Volume per atom, density and maximum zone-centre phonon frequency without LO shift calculated for crystals of space group I-4m2

For this part of the report, 10 crystals of space group I-4m2 were calculated with PET-OMat-S in UPET, and their volume per atom, density and maximum zone-centre phonon frequency without LO shift are given in the table.

<table>
<tr><th>crystal</th><th>volume per atom (Å³)</th><th>density (g/cm³)</th><th>max. phonon at Γ, no LO shift (cm⁻¹)</th></tr>
<tr><td>GeBi2Te4</td><td>34.223</td><td>6.9</td><td>105.2</td></tr>
<tr><td>AlIn2SbAs2</td><td>29.496</td><td>5.0</td><td>317.1</td></tr>
<tr><td>Ga2TlAs3</td><td>26.377</td><td>6.0</td><td>236.7</td></tr>
<tr><td>Zn2Cd3TeS4</td><td>25.367</td><td>4.7</td><td>282.5</td></tr>
<tr><td>Sc2GeSe4</td><td>23.921</td><td>4.7</td><td>251.9</td></tr>
<tr><td>Sc2InN3</td><td>15.125</td><td>4.5</td><td>603.8</td></tr>
<tr><td>CoCuRhMo</td><td>12.949</td><td>10.3</td><td>240.2</td></tr>
<tr><td>ZrSi2C3</td><td>12.380</td><td>4.1</td><td>784.4</td></tr>
<tr><td>TiVO4</td><td>11.607</td><td>3.9</td><td>594.3</td></tr>
<tr><td>FeCoNi2</td><td>11.016</td><td>8.7</td><td>261.5</td></tr>
</table>

When the crystals were compared, those with a higher maximum zone-centre phonon frequency without LO shift mostly had a lower density. An exception to this was CoCuRhMo: its maximum zone-centre phonon frequency without LO shift (240.2 cm⁻¹) was higher than that of GeBi2Te4 (105.2 cm⁻¹), but its density (10.3 g/cm³) was higher than that of GeBi2Te4 (6.9 g/cm³). CoCuRhMo came out with the highest density, 10.3 g/cm³, and TiVO4 with the lowest density, 3.9 g/cm³.